We consider 11 crystals of three elements. Their net spin moments per atom were computed in FLEUR at the PW91 level and are listed below. The structures used here come from an earlier relaxation with PBEsol. The mean atomic mass is not a result of the calculations. It follows directly from the formula.

```
crystal	structure	net moment per atom (μB)	mean atomic mass (u)
SrMnBi2	I4/mmm	0.000	140.1
FePt3B4	Cm	0.039	85.5
LiGdSe2	R-3m	1.750	80.5
Co2RhRu	P4/mmm	0.545	80.5
ZrVSe4	P4/mmm	0.327	76.3
NbMnAs2	P-3m1	0.537	74.4
FeCoPd	P3m1	1.555	73.7
AlCo2Ru	Heusler	1.022	61.5
Al5CoCu3	P2/m	0.054	42.7
Fe3CoB4	Pm	0.412	33.7
Ti3VO8	C2/m	0.083	26.9
```

At the top of the range lies LiGdSe2, with a net spin moment per atom of 1.750 μB. At the bottom lies SrMnBi2, with 0.000 μB. The table gives no sign of a clear link between the net spin moment per atom and the mean atomic mass.